# Comparing point defects in crystals that contain zinc by density of states near the Fermi level and distance to the site's neighbours

This step of the workflow collects the density of states near the Fermi level and distance to the site's neighbours of 6 point defects in crystals that contain zinc, each calculated with r2SCAN using the unnamed code.

```
crystal  crystal structure                      defect  DOS within 0.4 eV of the Fermi level (states/eV per atom)  mean distance to neighbours (Å)
TaZnB4                Pmmm                     6.25% C                                                      0.170                            1.648
Zn5Au                P-62m                    6.67% Al                                                      0.191                            2.765
VZn3            Cu3Au type  Al-doped, cell of 32 atoms                                                      0.459                            2.680
Th2Zn               I4/mcm                    12.5% Cd                                                      1.037                            2.802
ZnSiCS                 R3m   N-doped, cell of 28 atoms                                                      0.144                            1.645
BaZn2P2             I4/mmm                      10% Ga                                                      0.130                            2.423
```

In this table, a higher density of states near the Fermi level mostly goes along with a larger distance to the site's neighbours. One exception is TaZnB4 with 6.25% C compared with BaZn2P2 with 10% Ga: its density of states near the Fermi level is higher, 0.170 states/eV per atom against 0.130 states/eV per atom, but its distance to the site's neighbours of 1.648 Å is smaller than the 2.423 Å of BaZn2P2 with 10% Ga.